**Computed ionisation energy, band gap and electron affinity for films with (100) faces**

Below are 13 films with (100) faces. Their ionisation energy, band gap and electron affinity were calculated with PBE. The program was CP2K. These calculations start from structures relaxed with LDA.

| crystal | crystal structure | film | ionisation energy (eV) | band gap (eV) | electron affinity (eV) |
|---|---|---|---|---|---|
| ScIn3Te4(100) | I-42m | 8.3 Å | 5.0 | 0.601 | 4.4 |
| ScInN2(100) | C2/m | 13.6 Å | 4.1 | 1.628 | 2.5 |
| RbGaF4(100) | I-4m2 | 3.7 Å | 7.6 | 4.641 | 3.0 |
| CaMoS2Cl(100) | I-4m2 | 7.6 Å | 5.1 | 0.246 | 4.9 |
| ZrHfO4(100) | Pmmn | 7.1 Å | 5.8 | 3.507 | 2.3 |
| Ga2InAs3(100) | Imm2 | 6.1 Å | 4.9 | 0.245 | 4.7 |
| Cs2TiIBrCl4(100) | I4mm | 11.1 Å | 6.2 | 1.379 | 4.8 |
| Ga2S3(100) | Imm2 | 12.6 Å | 5.9 | 1.948 | 4.0 |
| ZrO2(100) | Pca2_1 | 10.4 Å | 7.3 | 3.639 | 3.6 |
| HfO2(100) | P4_2/nmc | 19.5 Å | 5.7 | 3.882 | 1.8 |
| SrTiO3(100) | I4/mcm | 5.4 Å | 5.5 | 3.277 | 2.3 |
| HfTiO4(100) | I-4m2 | 3.9 Å | 7.2 | 3.787 | 3.4 |
| Si2GeSn(100) | Pmma | 4.0 Å, H-capped | 4.7 | 1.238 | 3.5 |

RbGaF4(100) has the highest ionisation energy, with 7.6 eV. ScInN2(100) has the lowest, with 4.1 eV. The band gap and the ionisation energy tend to rise together. There may be exceptions.

Compare ScInN2(100) with CaMoS2Cl(100). ScInN2(100) has a band gap of 1.628 eV, CaMoS2Cl(100) one of 0.246 eV. Still, ScInN2(100) has a lower ionisation energy, with 4.1 eV against 5.1 eV. Averaged over the 3 crystals that contain indium, the ionisation energy is 4.7 eV. Averaged over the others, it is 6.1 eV.